The table lists the bulk modulus and elastic constant C13 of 9 crystals that contain arsenic, calculated with GFN1-xTB in tblite.

| crystal | structure | bulk modulus (GPa) | C13 (GPa) |
|---|---|---|---|
| AlGa5As4P2 | R3 | 59.0 | 27 |
| Al2Ga4SbAs5 | P3m1 | 59.2 | 32 |
| Ga5BAs6 | P3m1 | 65.5 | 36 |
| Al4SbAsP2 | R3m | 69.4 | 40 |
| In7As3P4 | R3m | 61.0 | 43 |
| Al4SbAsP2 | P-42m | 60.7 | 47 |
| Al4AsP3 | I-42m | 69.5 | 54 |
| Al4As2PN | I-4 | 74.2 | 59 |
| B4SbAs2P | P-42m | 146.2 | 87 |

The bulk modulus is highest for B4SbAs2P (146.2 GPa) and lowest for AlGa5As4P2 (59.0 GPa). Crystals with a higher elastic constant C13 mostly also have a higher bulk modulus.

This does not hold for Al4SbAsP2 (P-42m) and Ga5BAs6: Al4SbAsP2 (P-42m) has the higher elastic constant C13 of the two, 47 GPa compared with 36 GPa, while its bulk modulus of 60.7 GPa is lower than the 65.5 GPa of Ga5BAs6. The mean bulk modulus is 65.3 GPa for the 6 crystals that contain aluminium and 90.9 GPa for all other crystals in the table.